Here are 10 films with (001) faces, each with its mean nearest-neighbour distance and density of states near the Fermi level as calculated using PBE in Quantum ESPRESSO.

```
crystal,crystal structure,film,mean nearest-neighbour distance (Å),DOS within 0.2 eV of the Fermi level (states/eV per atom)
Ti(001),fcc,10.3 Å,2.8052,1.990
MnS(001),rock salt,15.3 Å,2.5248,0.507
SiC(001),rock salt,8.1 Å,2.0224,0.299
Zr2HfN3(001),I4/mmm,6.9 Å,2.2264,0.352
CaSi(001),–,"8 Å, Ca at the surface",2.7448,0.494
Pd(001),fcc,7.9 Å,2.7698,2.208
MoP4(001),C2/c,8.2 Å,2.2371,0.400
Co(001),Fd-3m,7.6 Å,2.3424,1.257
Cu(001),fcc,7.3 Å,2.5331,0.320
TaC(001),rock salt,13.4 Å,2.1816,0.277
```

A larger mean nearest-neighbour distance tends to go with a higher density of states near the Fermi level in this table. The trend is not without exceptions. The mean nearest-neighbour distance of CaSi(001) is larger than that of Co(001), 2.7448 Å compared with 2.3424 Å, but the density of states near the Fermi level of CaSi(001) is lower: 0.494 states/eV per atom against 1.257 states/eV per atom. The same thing happens with Cu(001) and MoP4(001), whose mean nearest-neighbour distances are 2.5331 Å and 2.2371 Å respectively. Despite the larger mean nearest-neighbour distance, Cu(001) ends up with a density of states near the Fermi level of 0.320 states/eV per atom, which is lower than the 0.400 states/eV per atom of MoP4(001). A similar mean nearest-neighbour distance need not mean a similar density of states near the Fermi level. CaSi(001) and Pd(001) are all but level on mean nearest-neighbour distance, at 2.7448 Å and 2.7698 Å, but their density of states near the Fermi level comes to 0.494 states/eV per atom and 2.208 states/eV per atom respectively. Pd(001) has the highest density of states near the Fermi level in the table, 2.208 states/eV per atom, and TaC(001) the lowest density of states near the Fermi level, 0.277 states/eV per atom.